Sheets that contain tellurium, with calculated minimum direct gap, electron affinity and ionisation energy

This entry recorded the minimum direct gap, electron affinity and ionisation energy of 7 sheets that contain tellurium. All values were calculated at the LAK level with VASP 6.6.1. Structural relaxation had been carried out earlier with a different method, PBE+D3(BJ).

<table>
<tr><th>crystal</th><th>form</th><th>minimum direct gap (eV)</th><th>electron affinity (eV)</th><th>ionisation energy (eV)</th></tr>
<tr><td>BiSb3Te6</td><td>2 layers</td><td>0.552</td><td>4.083</td><td>4.6</td></tr>
<tr><td>Bi2Te2Se</td><td>3 layers</td><td>0.696</td><td>4.250</td><td>4.9</td></tr>
<tr><td>Sb2Te3</td><td>single layer</td><td>0.966</td><td>3.857</td><td>4.8</td></tr>
<tr><td>Bi2TeSe2</td><td>parallel, Se over Te</td><td>1.206</td><td>4.498</td><td>5.7</td></tr>
<tr><td>Sc2Te3</td><td>2 layers</td><td>1.385</td><td>4.721</td><td>5.4</td></tr>
<tr><td>Ga2TeSe</td><td>2 layers</td><td>1.806</td><td>4.028</td><td>5.6</td></tr>
<tr><td>InTe</td><td>single layer</td><td>2.272</td><td>3.566</td><td>5.7</td></tr>
</table>

No crystal in the table exceeded InTe in minimum direct gap, which came to 2.272 eV, and none fell below BiSb3Te6, at 0.552 eV. Crystals with a higher ionisation energy tended to have a larger minimum direct gap as well.

The tendency did not hold for Bi2TeSe2 and Ga2TeSe. With a higher ionisation energy (5.7 eV against 5.6 eV), Bi2TeSe2 nevertheless had the smaller minimum direct gap of the two (1.206 eV against 1.806 eV). Taken separately, the 3 crystals that contain bismuth averaged 0.818 eV in minimum direct gap, while the others averaged 1.607 eV.